**Crystals of three elements and their calculated density of states near the Fermi level, degree of spin polarisation near the Fermi level and Fermi velocity**

This table gives the density of states near the Fermi level, degree of spin polarisation near the Fermi level and Fermi velocity of 11 crystals of three elements as calculated with SCAN in VASP. Lattice and atomic positions were taken from an earlier relaxation carried out with PBEsol. Mean atomic masses were worked out from the formulas and do not depend on the method of calculation.

\begin{tabular}{lrrrrr}
\hline
crystal & structure & DOS within 0.2 eV of the Fermi level (states/eV per atom) & mean atomic mass (u) & degree of spin polarisation (\%) & mean Fermi velocity (×10⁵ m/s) \\
\hline
Fe2PdPt & Pmmm & 0.60 & 103.3 & 50.70 & 4.96 \\
In2CoCu & P-6m2 & 0.42 & 88.0 & 19.83 & 4.67 \\
CoNiRu2 & P-6m2 & 0.92 & 79.9 & 16.68 & 3.70 \\
MnRu2Si & Heusler & 0.53 & 71.3 & 93.74 & 3.37 \\
ScCrGa2 & P4/mmm & 0.70 & 59.1 & 29.21 & 3.09 \\
CoNiPt2 & I-4m2 & 0.85 & 126.9 & 52.47 & 3.05 \\
CrWN2 & P-6m2 & 0.60 & 66.0 & 81.73 & 2.53 \\
DyScTe2 & R-3m & 1.08 & 115.7 & 53.37 & 2.50 \\
VAgTe2 & R-3m & 0.69 & 103.5 & 85.61 & 2.15 \\
CrAlRu2 & Heusler & 0.86 & 70.3 & 84.13 & 1.90 \\
Eu2AuGe & Heusler & 2.38 & 143.4 & 89.82 & 1.03 \\
\hline
\end{tabular}

In the degree of spin polarisation near the Fermi level column, the top value is found for MnRu2Si and the bottom value for CoNiRu2, 93.74 % and 16.68 % respectively. As a rule, where the Fermi velocity is higher, the degree of spin polarisation near the Fermi level is lower. The tendency does not hold for MnRu2Si compared with DyScTe2. With 3.37 ×10⁵ m/s its Fermi velocity is higher than the 2.50 ×10⁵ m/s of DyScTe2, while its degree of spin polarisation near the Fermi level of 93.74 % is higher than 53.37 %. If only the 3 crystals that contain cobalt are taken, the mean degree of spin polarisation near the Fermi level is 29.66 %. For the crystals that remain it is 71.04 %.